# Point defects in crystals that contain fluorine: maximum atomic spin moment, change in volume per atom and maximum gap near the Fermi level

Calculations with PBEsol in GPAW 26.7.0 provided the maximum atomic spin moment, change in volume per atom and maximum gap near the Fermi level of the 10 point defects in crystals that contain fluorine in the table.

| crystal | crystal structure | defect | max. spin moment of an atom (μB) | change in volume (%) | max. gap near the Fermi level (eV) |
|---|---|---|---|---|---|
| AlF3 | Cmcm | Pb-doped, cell of 24 atoms | 0.3 | 5.8 | 4.7 |
| NaHF2 | R-3m | Cd-doped, cell of 32 atoms | 0.3 | 4.1 | 4.5 |
| K2AlF5 | P4/mmm | Hg-doped, cell of 32 atoms | 0.3 | 5.5 | 3.9 |
| BaIF | P4/nmm | 12.5% S | 0.4 | −1.2 | 3.3 |
| PbF2 | Pnma | Ga-doped, cell of 24 atoms | 0.3 | −2.3 | 2.3 |
| KMnF3 | cubic perovskite | Cu-doped, cell of 40 atoms | 4.4 | −1.6 | 1.7 |
| GaF3 | R-3c | 4.17% S | 0.5 | 4.7 | 1.3 |
| RbVF3 | cubic perovskite | W-doped, cell of 40 atoms | 2.6 | 1.6 | 1.2 |
| CaCrF4 | I4/mcm | Cl-doped, cell of 24 atoms | 3.4 | 4.8 | 1.2 |
| MoF3 | R-3c | W-doped, cell of 32 atoms | 2.3 | 0.2 | 0.8 |

In general, the maximum gap near the Fermi level is smaller where the maximum atomic spin moment is larger. An exception is Cu-doped KMnF3: its maximum atomic spin moment is larger than that of W-doped MoF3 (4.4 μB against 2.3 μB), yet its maximum gap near the Fermi level is larger (1.7 eV against 0.8 eV). The largest maximum gap near the Fermi level in the table is found for Pb-doped AlF3, with 4.7 eV. The smallest maximum gap near the Fermi level is that of W-doped MoF3, with 0.8 eV.